For 10 crystals of space group Cmcm I ran PBEsol calculations in VASP 6.6.1 to get the minimum direct gap, density, refractive index and maximum zone-centre phonon frequency without LO shift. The values are in the table.

```
crystal  minimum direct gap (eV)  density (g/cm³)  long-wavelength refractive index  max. phonon at Γ, no LO shift (cm⁻¹)
Na2SO4                      5.28            2.702                               1.5                                1149.9
NaTaO3                      2.40            7.067                               2.3                                 940.9
SrO2                        2.89            3.864                               1.7                                 899.9
Na2SeO4                     3.47            3.205                               1.6                                 892.7
LiTaO3                      3.72            5.606                               1.8                                 877.6
CsLiO                       1.61            3.411                               1.8                                 814.9
Na2TeO4                     2.23            3.632                               1.7                                 813.0
Al2O3                       4.47            4.136                               1.9                                 748.6
Ba2SrO3                     2.63            6.045                               2.1                                 443.5
RbAuSe                      1.95            6.255                               2.2                                 235.6
```

The refractive index and the density tend to rise together in this table, although a few rows break the pattern. I note CsLiO as an exception. Against SrO2, it has the higher refractive index (1.8 against 1.7), while its density is lower (3.411 g/cm³ against 3.864 g/cm³). Of all rows, NaTaO3 shows the highest refractive index, at 2.3. The lowest refractive index belongs to Na2SO4, at 1.5. Down the group (Na2SO4 1.5, Na2SeO4 1.6, Na2TeO4 1.7) the refractive index climbs steadily, with no step going the other way.